The following table gathers 10 point defects in crystals that contain tin. For each of them, the distance to the site's neighbours and change in volume per atom were obtained by calculation with PBEsol in GPAW.

```
crystal       crystal structure                                           defect  mean distance to neighbours (Å)  change in volume (%)
In3Ni2Au2Sn3               P3m1                                         16.7% Ga                             2.85                 -1.19
Si4Ge7Sn                   P3m1                       Bi-doped, cell of 36 atoms                             2.78                  2.17
TiSn3Se2S6                   Cm                       As-doped, cell of 24 atoms                             2.73                 -0.06
SiGe2Sn                   P-4m2                                           25% Sb                             2.73                  6.53
Si2Sn                      F222  10% Bi, +1.6% biaxial strain in the (110) plane                             2.69                  0.10
SiGe5Sn2                   P3m1                                           25% In                             2.59                 -0.20
Cu2ZnSnSe4                I-42m                       In-doped, cell of 32 atoms                             2.59                 -0.25
ZrSn3S8                    R-3m                                         12.5% Sb                             2.52                  9.89
Si4Ge3Sn                   Pmm2   25% P, +4.5% biaxial strain in the (010) plane                             2.48                 -1.02
MgSnN2                     P3m1                                            25% O                             2.16                  3.06
```

If one sorts the table by change in volume per atom, the distance to the site's neighbours shows no clear pattern along the list. Of all the crystals in the table, In3Ni2Au2Sn3 with 16.7% Ga has the largest distance to the site's neighbours, 2.85 Å, and MgSnN2 with 25% O the smallest, 2.16 Å.